# Point defects in crystals that contain indium: calculated change in volume per atom and distance to the site's neighbours

Here we present change in volume per atom and distance to the site's neighbours for 8 point defects in crystals that contain indium, all calculated with PET-MAD-S 1.6+D3(BJ) in UPET.

```
crystal	crystal structure	defect	change in volume (%)	mean distance to neighbours (Å)
InSe	R3m	12.5% Al	-1.95	2.5093
Cs2InAgCl6	Fm-3m	Si-doped, cell of 40 atoms	-1.45	2.2513
AlIn2SbAs2	P3m1	25% Cd	-0.90	2.6483
GaInSb2	C2	5.56% Se	-0.48	2.7006
Ga2In3P5	R3m	Mg-doped, cell of 30 atoms	-0.42	2.4756
Al3Ga3InP7	Cm	11.1% Ge	-0.03	2.3431
GaIn3N4	P-43m	Mg-doped, cell of 32 atoms	1.11	2.0848
GaInBiAs	R3m	Pb-doped, cell of 28 atoms	1.41	2.8392
```

The change in volume per atom does not follow the distance to the site's neighbours in any obvious way here. On average, the change in volume per atom is 0.32 % for the 5 crystals that contain gallium and -1.43 % for the others.